Computed minimum optical phonon frequency and longitudinal speed of sound of crystals that contain germanium

The values of minimum optical phonon frequency and longitudinal speed of sound shown here for 17 crystals that contain germanium come from PET-OMat-S calculations carried out in UPET.

```
crystal              min. optical phonon at Γ (cm⁻¹)  longitudinal speed of sound (km/s)
Ge6SnTe6Se (Cm)                                   29                                3.06
CdNi2Au2Ge (P-6m2)                               -75                                3.55
GePb3S4 (P4/mmm)                                -159                                3.69
VGeSnC (P3m1)                                     49                                3.87
Ge4SnSe3S2 (R-3m)                               -108                                4.27
LaMg2Ge2 (P-3m1)                                 105                                4.34
SiGe3Sn2 (Cm)                                     61                                4.42
NiRuGe2 (P4/mmm)                                 100                                4.71
Si2Ge2Sn (R3m)                                    43                                5.13
Ti2Ag2SiGe (Pmn2_1)                               71                                5.24
Ni2Ru2SiGe (P3m1)                                137                                5.60
SrMoGeO6 (P312)                                   68                                5.71
Ta3Si5Ge (C2)                                    102                                6.05
W2MoSi4Ge2 (C2/m)                                150                                6.41
Si14GePb (P-4m2)                                  71                                6.73
Si14GeSn (P-42m)                                  88                                7.38
SiGe5N8 (F-43m)                                  143                                8.64
```

On the whole, crystals with a higher longitudinal speed of sound also have a higher minimum optical phonon frequency, though the trend is not strict. Comparing SrMoGeO6 and LaMg2Ge2 shows an exception. The longitudinal speed of sound is higher for SrMoGeO6 (5.71 km/s) than for LaMg2Ge2 (4.34 km/s). The minimum optical phonon frequency, however, is lower for SrMoGeO6 (68 cm⁻¹) than for LaMg2Ge2 (105 cm⁻¹).

Imaginary phonon frequencies are listed as negative numbers here. Where one appears, the structure is not stable in this form.